Computed maximum gap near the Fermi level and substitution energy across copper-doped crystals

Set: 9 copper-doped crystals. Quantities: maximum gap near the Fermi level and substitution energy. Source: PBEsol calculations in VASP 6.6.1.

| crystal | crystal structure | defect | max. gap near the Fermi level (eV) | substitution energy (eV) |
|---|---|---|---|---|
| ZrHfO4 | I4_1/a | Cu-doped, cell of 24 atoms | 3.16 | 11.4 |
| ScZnAlO4 | R3m | Cu-doped, cell of 28 atoms | 2.30 | 2.6 |
| Li2PtH4 | I4/mmm | Cu-doped, cell of 28 atoms | 0.87 | 2.4 |
| ZnCdSiGeO6 | R3 | Cu-doped, cell of 40 atoms | 1.74 | 1.8 |
| ZnH4SeN2 | P2_1 | Cu-doped, cell of 32 atoms | 2.00 | 1.7 |
| Zn2CdHgS4 | P3m1 | Cu-doped, cell of 32 atoms | 0.69 | 1.6 |
| ZnIn2S4 | spinel | Cu-doped, cell of 28 atoms | 1.10 | 1.5 |
| ZnSe | zinc blende | Cu-doped, cell of 32 atoms | 1.08 | 1.5 |
| Zn5HgTe5Se | P3m1 | Cu-doped, cell of 36 atoms | 0.33 | 1.0 |

The maximum gap near the Fermi level is largest for Cu-doped ZrHfO4 and smallest for Cu-doped Zn5HgTe5Se. The two values are 3.16 eV and 0.33 eV. A larger maximum gap near the Fermi level usually goes with a higher substitution energy in this table. The trend fails for Cu-doped ZnH4SeN2 against Cu-doped Li2PtH4. Maximum gap near the Fermi level: 2.00 eV and 0.87 eV. Substitution energy: 1.7 eV and 2.4 eV. The substitution energy of Cu-doped ZnH4SeN2 is lower despite the larger maximum gap near the Fermi level. The 3 crystals that contain oxygen have a mean maximum gap near the Fermi level of 2.40 eV. The rest average 1.01 eV.

Neutral defects only. The reference for exchanged atoms is the pure elements.